### Calculated effective hole mass and band gap for crystals that contain oxygen

We calculated the effective hole mass and band gap of 7 crystals that contain oxygen with rSCAN in VASP, and the table collects the results. Each crystal structure had been relaxed with PBE beforehand. The mean atomic mass is not a result of the calculations. It follows from the formula.

```
crystal    structure  hole mass (mₑ)  mean atomic mass (u)  band gap (eV)
NbBiO4          Cmmm           0.373                    61           1.65
ZrHfO4            Pc           1.944                    56           4.47
SrTi2PbO6       I4mm           0.934                    49           2.37
HfTiO4            Pc           1.293                    48           3.53
KSrVO4          Pnma           2.300                    35           4.10
Li4GeS3O      Cmc2_1           0.865                    24           2.18
NaMgVO4         Cmcm           2.574                    23           3.81
```

Comparing any two crystals, the one with the larger effective hole mass usually has the larger band gap too. The tendency does not hold for NaMgVO4 and ZrHfO4. Although NaMgVO4 has the larger effective hole mass, 2.574 mₑ compared with 1.944 mₑ, its band gap of 3.81 eV is smaller than the 4.47 eV of ZrHfO4. Of all entries, ZrHfO4 has the largest band gap (4.47 eV) and NbBiO4 has the smallest (1.65 eV).